## Results for crystals of two elements: phonon-limited electron mobility at 300 K, transverse speed of sound, phonon-limited hole mobility at 300 K and lattice thermal conductivity at 300 K

Calculations with PBEsol in Quantum ESPRESSO provided the phonon-limited electron mobility at 300 K, transverse speed of sound, phonon-limited hole mobility at 300 K and lattice thermal conductivity at 300 K of the 8 crystals of two elements collected in the following table. For the mobility, the bands were fitted to HSE06 in VASP, and the electron–phonon couplings come from a GGA in Quantum ESPRESSO.

| crystal | structure | electron mobility at 300 K (cm²/(V s)) | transverse speed of sound (km/s) | hole mobility at 300 K (cm²/(V s)) | lattice thermal conductivity at 300 K (W/(m K)) |
|---|---|---|---|---|---|
| BN | wurtzite | 2473.91 | 10.539 | 488.9 | 698 |
| SiC | wurtzite | 1586.83 | 7.574 | 133.3 | 489 |
| SiC | zinc blende | 2052.96 | 7.622 | 168.7 | 462 |
| BSb | zinc blende | 377.30 | 3.744 | 1857.5 | 361 |
| AlSb | zinc blende | 342.71 | 2.616 | 461.8 | 42 |
| Li2Te | antifluorite | 124.53 | 2.317 | 49.2 | 8 |
| Sr2Si | antifluorite | 57.39 | 2.404 | 17.3 | 5 |
| CdTe | wurtzite | 1284.37 | 1.532 | 91.5 | 5 |

The values of the phonon-limited electron mobility at 300 K span the interval between 57.39 cm²/(V s), found for Sr2Si, and 2473.91 cm²/(V s), found for BN. A higher lattice thermal conductivity at 300 K is, for the most part, accompanied by a higher phonon-limited electron mobility at 300 K. AlSb and CdTe do not follow the tendency. The lattice thermal conductivity at 300 K is 42 W/(m K) for AlSb and 5 W/(m K) for CdTe, so higher for AlSb, while the phonon-limited electron mobility at 300 K of AlSb (342.71 cm²/(V s)) is lower than that of CdTe (1284.37 cm²/(V s)). On average, the phonon-limited electron mobility at 300 K is 1781.70 cm²/(V s) for the 3 crystals that have the wurtzite structure and 590.98 cm²/(V s) for the others.